### Data set of crystals of three elements with effective hole mass, density, effective electron mass and formation energy

The data set covers 10 crystals of three elements. For each of them it gives the effective hole mass, density, effective electron mass and formation energy, calculated with PBEsol using VASP.

```
crystal                     hole mass (mₑ)  density (g/cm³)  electron mass (mₑ)  formation energy (eV/atom)
Sc5AlN6 (R32)                         0.38            3.673               0.414                     -1.8166
Li3SbS3 (R3c)                         1.41            2.968               0.529                     -0.9623
Ga2InN3 (Cm)                          0.28            6.494               0.087                     -0.3708
CsCdCl3 (cubic perovskite)            0.57            4.133               0.237                     -1.5278
K3LiBr4 (Pm-3m)                       1.16            2.849               0.403                     -1.7258
Sr4Se3S (Pm-3m)                       0.41            4.421               0.374                     -2.0903
Na4HgP2 (R-3m)                        0.73            3.251               0.220                     -0.3407
KAg3Cl4 (Pm-3m)                       0.77            4.734               0.275                     -0.7399
AlGaO3 (I4/mcm)                       1.32            5.121               0.161                     -2.1157
Al5In3P8 (P3m1)                       0.35            3.397               0.390                     -0.4056
```

At the top end of the density range stands Ga2InN3 with 6.494 g/cm³. The bottom end is K3LiBr4 with 2.849 g/cm³. On the whole, density and effective electron mass move in opposite directions: where the density is higher, the effective electron mass tends to be smaller. Not every pair follows this. Sr4Se3S has a higher density than Na4HgP2, 4.421 g/cm³ against 3.251 g/cm³, yet its effective electron mass is larger: 0.374 mₑ against 0.220 mₑ.